I calculated the minimum direct gap and volume per atom of 14 crystals of four elements with PBE, using VASP, and put the results in the table below. The mean atomic mass in the table is taken from the formula and is not a calculation result.

```
crystal     structure  minimum direct gap (eV)  mean atomic mass (u)  volume per atom (Å³)
BaCdBiF        P4/nmm                      0.2                   119                27.927
CaHgSnSe3         P-6                      1.1                    99                34.982
Ba3ZnP2Se      P4/mmm                      0.8                    88                35.057
AlAuAsCl          R3m                      0.9                    84                25.884
RbNaBi2O4          C2                      2.1                    74                21.615
RbYHf2O6       P4/mmm                      3.4                    63                13.841
Sr2SnPbO6        C2/m                      0.9                    60                14.636
AlGa3As2P2       Amm2                      1.0                    56                22.218
SiGePbN4           Pm                      0.5                    52                13.681
BaTiSO2          Pmm2                      1.5                    50                18.254
HfTiGe2O8         I-4                      2.6                    42                10.247
LiTi2BiO6        Pmm2                      3.1                    41                13.760
GaB2PN2          P3m1                      1.1                    25                 9.919
CaMgHN         I4_1md                      1.7                    20                13.603
```

The volume per atom and the mean atomic mass follow each other fairly well: a larger volume per atom mostly means a higher mean atomic mass, with some exceptions. It doesn't hold for every pair. For Ba3ZnP2Se I get a volume per atom of 35.057 Å³ and a mean atomic mass of 88 u, for BaCdBiF a volume per atom of 27.927 Å³ and a mean atomic mass of 119 u, so Ba3ZnP2Se has the larger volume per atom but its mean atomic mass is lower. With PBE, volumes are usually a bit larger than measured and densities correspondingly a bit lower. These results don't settle whether each crystal can be made, and some of them are purely hypothetical.